Below are the density and Young's modulus of 8 crystals of space group C2 that contain germanium. They come from SevenNet-l3i5 calculations in SevenNet 0.13.0.

| crystal | density (g/cm³) | Young's modulus (GPa) |
|---|---|---|
| Zn4Si3GeAs8 | 4.6 | 56 |
| TiVSi3Ge | 5.1 | 184 |
| TiCoSi3Ge | 5.4 | 95 |
| TiNbSi3Ge | 5.5 | 190 |
| SiGe2Sn3N8 | 5.7 | 156 |
| TiNbSi2Ge2 | 6.2 | 195 |
| TiTaSi3Ge | 7.2 | 195 |
| Ta3Si5Ge | 9.3 | 209 |

The Young's modulus is highest for Ta3Si5Ge, at 209 GPa, and lowest for Zn4Si3GeAs8, at 56 GPa. Density and Young's modulus mostly rise together. A higher density usually comes with a higher Young's modulus. Compare TiCoSi3Ge with TiVSi3Ge. The density of TiCoSi3Ge is higher, at 5.4 g/cm³ against 5.1 g/cm³. But its Young's modulus is lower, at 95 GPa against 184 GPa. In the series TiVSi3Ge 184 GPa, TiNbSi3Ge 190 GPa, TiTaSi3Ge 195 GPa, one element moves down its group. The Young's modulus rises at each step.